Using HISS as implemented in the unnamed plane-wave code, we computed the maximum atomic spin moments of 9 crystals of three elements, and the table shows them side by side. Before these calculations, the crystal structures were relaxed with r2SCAN. One column stands apart: the mean atomic mass follows from the composition, not from the calculations.

```
crystal    structure  max. spin moment of an atom (μB)  mean atomic mass (u)
BaCoF6          R-3m                              3.69                    39
Sr2FeO3         Immm                              3.54                    47
In5Fe6Pb        Immm                              2.92                    93
Al4FeOs       Pmc2_1                              2.60                    59
FePbO2          Cmcm                              1.84                    74
Ga2Co3Sn2       Immm                              1.68                    79
NiAuF6            P3                              1.67                    46
Ba3IrO6         C2/m                              1.60                    70
Sr3Ru2O7      I4/mmm                              1.31                    48
```

In this table, mean atomic mass and maximum atomic spin moment show no clear relation.